Crystals that contain selenium: calculated mean nearest-neighbour distance and minimum direct gap

Here we have 14 crystals that contain selenium, and for each of them the mean nearest-neighbour distance and minimum direct gap as calculated with rev-vdW-DF2. The calculations were run in CP2K 2026.2.

<table>
<tr><th>crystal</th><th>mean nearest-neighbour distance (Å)</th><th>minimum direct gap (eV)</th></tr>
<tr><td>Pb6Te2SeS3 (C2/m)</td><td>3.076</td><td>0.523</td></tr>
<tr><td>PbBi2Se4 (R-3m)</td><td>2.990</td><td>0.306</td></tr>
<tr><td>Cd2Bi2Se5 (P-3m1)</td><td>2.878</td><td>0.235</td></tr>
<tr><td>Ge8Te4SeS3 (R-3m)</td><td>2.848</td><td>0.176</td></tr>
<tr><td>HfSnSe4 (P-3m1)</td><td>2.725</td><td>0.948</td></tr>
<tr><td>Sc3GeSbSe7 (P3m1)</td><td>2.724</td><td>0.915</td></tr>
<tr><td>InSe (P6_3/mmc)</td><td>2.688</td><td>0.194</td></tr>
<tr><td>Zn3Cd2Te4Se (R3m)</td><td>2.681</td><td>0.334</td></tr>
<tr><td>WMo3Te6Se2 (Cm)</td><td>2.663</td><td>0.974</td></tr>
<tr><td>Hf3Se2S4 (P-3m1)</td><td>2.590</td><td>0.938</td></tr>
<tr><td>PtSnSe2S2 (P-3m1)</td><td>2.586</td><td>1.012</td></tr>
<tr><td>HfPtSe2S2 (P-3m1)</td><td>2.544</td><td>1.158</td></tr>
<tr><td>ScZn2Se3F (P-6m2)</td><td>2.525</td><td>1.249</td></tr>
<tr><td>Al6Se5S (Cm)</td><td>2.438</td><td>1.345</td></tr>
</table>

The mean nearest-neighbour distance spans from 2.438 Å for Al6Se5S up to 3.076 Å for Pb6Te2SeS3. As a rule, though not a strict one, the crystals with a larger mean nearest-neighbour distance are those with a smaller minimum direct gap. Pb6Te2SeS3 does not fit this tendency: its mean nearest-neighbour distance is larger than that of InSe (3.076 Å against 2.688 Å), yet its minimum direct gap is larger (0.523 eV against 0.194 eV).